This table collects calculated values for 9 point defects in crystals that contain molybdenum. The properties shown are distance to the site's neighbours, change in volume per atom and substitution energy, and every value comes from SevenNet-l3i5+D3(BJ) calculations in SevenNet.

\begin{tabular}{lrrrrr}
\hline
crystal & crystal structure & defect & mean distance to neighbours (Å) & change in volume (\%) & substitution energy (eV) \\
\hline
WMoTe2S2 & P3m1 & Bi-doped, cell of 24 atoms & 2.97 & 1.66 & 0.9 \\
Mo2Se3S & P3m1 & Sb-doped, cell of 36 atoms & 2.71 & 1.38 & 1.7 \\
W3MoS8 & P-6m2 & Sc-doped, cell of 48 atoms & 2.48 & 1.16 & -0.4 \\
Mo2Te3Se & P3m1 & Br-doped, cell of 24 atoms & 2.63 & 0.96 & 0.3 \\
WMoSe2S2 & P3m1 & Nb-doped, cell of 24 atoms & 2.51 & 0.63 & -0.5 \\
MoS2 & P6\_3/mmc & As-doped, +0.75\% biaxial strain in the (0001) plane, cell of 24 atoms & 2.54 & 0.20 & 1.4 \\
W3MoTe2Se6 & Pmm2 & Sb-doped, cell of 24 atoms & 2.71 & 0.08 & 0.6 \\
MoSnS4 & P-6m2 & Ta-doped, cell of 24 atoms & 2.47 & 0.07 & -2.8 \\
W2Mo2Te3S5 & P3m1 & As-doped, cell of 36 atoms & 2.58 & -0.78 & -0.2 \\
\hline
\end{tabular}

Comparing any two crystals in the table, the one with the higher substitution energy will usually have the larger distance to the site's neighbours too. This is a general pattern rather than a rule without exceptions. We can see an exception when we compare As-doped MoS2 with Br-doped Mo2Te3Se. As-doped MoS2 has the higher substitution energy (1.4 eV against 0.3 eV), and yet its distance to the site's neighbours of 2.54 Å is smaller than the 2.63 Å of Br-doped Mo2Te3Se.

For these defects, which are all neutral, the energies are based on exchanging atoms with the pure elements.